### Calculated transverse speed of sound, shear modulus and band gap of crystals that contain indium

Listed below are the transverse speed of sound, shear modulus and band gap of 10 crystals that contain indium, as calculated with PBEsol in the unnamed code.

| crystal | structure | transverse speed of sound (km/s) | shear modulus (GPa) | band gap (eV) |
|---|---|---|---|---|
| ScInCu2O4 | P-3m1 | 2.74 | 42 | 0.73 |
| AlGaInN3 | Cc | 3.96 | 90 | 1.66 |
| In2CuAsS2 | I-4m2 | 2.20 | 25 | 0.00 |
| Sc3Al3GaIn4BN12 | P3 | 3.64 | 68 | 1.31 |
| Al2Ga2InN5 | Imm2 | 4.18 | 94 | 1.48 |
| InAg5 | R32 | 1.67 | 29 | 0.00 |
| In3AsP2 | P-4m2 | 2.44 | 30 | 0.22 |
| In3Ru2Pb | Fmmm | 2.36 | 55 | 0.00 |
| Al3Ga2InP6 | P31m | 3.59 | 44 | 1.45 |
| InCuAu2 | P4/mmm | 1.35 | 26 | 0.00 |

On the whole, band gap follows transverse speed of sound: where the transverse speed of sound is higher, the band gap tends to be larger. Not every pair follows this. Sc3Al3GaIn4BN12 has a higher transverse speed of sound than Al3Ga2InP6, 3.64 km/s against 3.59 km/s, yet its band gap is smaller: 1.31 eV against 1.45 eV. For the crystals that contain gallium, 4 in number, the mean band gap is 1.48 eV. The rest come to 0.16 eV. Band gaps calculated with PBEsol are usually smaller than measured ones.